Computed work function and surface energy for films that contain titanium

This table covers 12 films that contain titanium. Its columns give the work function and surface energy, computed with PBEsol using VASP.

| crystal | crystal structure | film | work function (eV) | surface energy (J/m²) |
|---|---|---|---|---|
| Ti3CN2(001) | Immm | 9.0 Å | 3.1 | 2.95 |
| LiTi2O4(010) | Imm2 | 8.0 Å | 3.1 | 0.76 |
| Zr2Ti2C3N(11-20) | R-3m | 6.3 Å | 3.2 | 3.14 |
| Ti2CN(010) | Pmmn | 4.2 Å | 3.2 | 1.82 |
| Ti3Ag(111) | Cu3Au type | 11.7 Å | 4.3 | 1.88 |
| TiPtSi(001) | Pnma | 18.3 Å | 4.3 | 2.56 |
| TiTaAl2Ru4(11-20) | R-3m | 4.3 Å | 4.7 | 2.71 |
| TiRuO4(100) | Cmmm | 6.4 Å | 5.7 | 0.94 |
| TiNbO4(100) | Imm2 | 3.9 Å | 3.6 | 0.50 |
| TiGa(110) | P4/mmm | 15.7 Å | 4.1 | 1.65 |
| Ti9Se2(010) | Pbam | 23.0 Å | 3.9 | 1.57 |
| TiPdSi2(100) | P2_1/m | 9.7 Å | 4.6 | 1.44 |

The surface energy and the work function do not track each other here. Knowing one tells you little about the other. Group the crystals. The 3 that contain carbon have a mean work function of 3.2 eV. The remaining ones have a mean of 4.3 eV.